Density of states near the Fermi level and work function of films that contain tin

For 6 films that contain tin, we calculated the density of states near the Fermi level and work function with rev-vdW-DF2 in CP2K, and the results are collected in the table below. For the geometries, we relied on an earlier relaxation with PBE.

```json
[
  {"crystal": "AuPdSn8(010)", "crystal structure": "–", "film": "12 Å, Sn at the surface", "DOS within 0.2 eV of the Fermi level (states/eV per atom)": 0.46, "work function (eV)": 4.16},
  {"crystal": "AuSn4(001)", "crystal structure": "Ccce", "film": "13.3 Å", "DOS within 0.2 eV of the Fermi level (states/eV per atom)": 0.56, "work function (eV)": 4.34},
  {"crystal": "CuAuSn2(10-10)", "crystal structure": "P-3m1", "film": "14.9 Å", "DOS within 0.2 eV of the Fermi level (states/eV per atom)": 0.41, "work function (eV)": 4.38},
  {"crystal": "Si3SnC2(11-20)", "crystal structure": "P3m1", "film": "3.5 Å", "DOS within 0.2 eV of the Fermi level (states/eV per atom)": 0.40, "work function (eV)": 4.47},
  {"crystal": "SnGeSiC(11-20)", "crystal structure": "P3m1", "film": "5.6 Å", "DOS within 0.2 eV of the Fermi level (states/eV per atom)": 0.37, "work function (eV)": 4.78},
  {"crystal": "Si2Ge2SnC(100)", "crystal structure": "Imm2", "film": "5.8 Å", "DOS within 0.2 eV of the Fermi level (states/eV per atom)": 0.30, "work function (eV)": 4.96}
]
```

There is a clear tendency for the work function to be smaller in crystals whose density of states near the Fermi level is higher. For AuSn4(001) and AuPdSn8(010), the trend does not hold: the density of states near the Fermi level is 0.56 states/eV per atom for AuSn4(001) and 0.46 states/eV per atom for AuPdSn8(010), whereas the work function is 4.34 eV and 4.16 eV, respectively, so the work function of AuSn4(001) is larger.